Table of volume per atom, band gap and maximum atomic spin moment for crystals of space group P2_1/c

Below are the volume per atom, band gap and maximum atomic spin moment of 6 crystals of space group P2_1/c, all calculated with r2SCAN in VASP.

\begin{tabular}{lrrr}
\hline
crystal & volume per atom (Å³) & band gap (eV) & max. spin moment of an atom (μB) \\
\hline
K2CuF4 & 15.98 & 2.2 & 0.7 \\
Li2CuF4 & 9.55 & 1.8 & 0.7 \\
Na2CuF4 & 11.88 & 1.6 & 0.8 \\
TiVO4 & 10.13 & 0.0 & 1.0 \\
VO2 & 9.17 & 0.0 & 1.1 \\
TaFeO4 & 11.21 & 0.6 & 4.2 \\
\hline
\end{tabular}

The series Li2CuF4 1.8 eV, Na2CuF4 1.6 eV, K2CuF4 2.2 eV replaces one element by the next one down its group, and the band gap goes up at some steps and down at others. On the whole, the band gap falls as the maximum atomic spin moment rises in this table. TaFeO4 doesn't follow this. Its maximum atomic spin moment is larger than that of TiVO4 (4.2 μB against 1.0 μB), yet its band gap, 0.6 eV, is larger than the 0.0 eV of TiVO4. A mean band gap of 1.9 eV holds for the 3 crystals that contain copper, compared with 0.2 eV for the others.